Minimum direct gap, electron affinity and ionisation energy across films that contain aluminium

The table lists minimum direct gap, electron affinity and ionisation energy for 11 films that contain aluminium. All values were calculated with HSE06 in VASP 6.6.1. The structures were relaxed beforehand with PBEsol.

| crystal | crystal structure | film | minimum direct gap (eV) | electron affinity (eV) | ionisation energy (eV) |
|---|---|---|---|---|---|
| AlGaSbAs(11-20) | P3m1 | 8.4 Å | 1.9 | 3.7 | 5.45 |
| Al2SbP(11-20) | R3m | 8.2 Å | 1.8 | 4.1 | 5.54 |
| Al3In2P5(11-20) | R3m | 6.0 Å | 1.2 | 4.8 | 5.95 |
| InAlN2(11-20) | – | 8 Å, In at the surface | 2.1 | 3.9 | 5.99 |
| Al2In2PN3(010) | Cm | 3.5 Å | 3.2 | 3.3 | 6.34 |
| GaAlN2(11-20) | P3m1 | 9.4 Å | 3.6 | 3.0 | 6.62 |
| AlH3(11-20) | R-3c | 8.8 Å | 3.7 | 4.0 | 7.23 |
| Al5B2N7(110) | – | 11 Å, B at the surface | 2.7 | 4.8 | 7.32 |
| KTi2AlO6(110) | Amm2 | 4.3 Å | 4.9 | 2.5 | 7.39 |
| LiAlH4(110) | P-43m | 11.3 Å | 5.0 | 3.0 | 7.92 |
| Al2O3(0001) | R-3c | 8.7 Å | 6.5 | 1.5 | 7.93 |

Sorting by electron affinity roughly reverses the order by minimum direct gap. The crystals with a larger electron affinity mostly show a smaller minimum direct gap. Compare AlH3(11-20) with AlGaSbAs(11-20). The electron affinity of AlH3(11-20) is larger, at 4.0 eV against 3.7 eV. The minimum direct gap of AlH3(11-20) is larger, at 3.7 eV against 1.9 eV. This breaks the trend.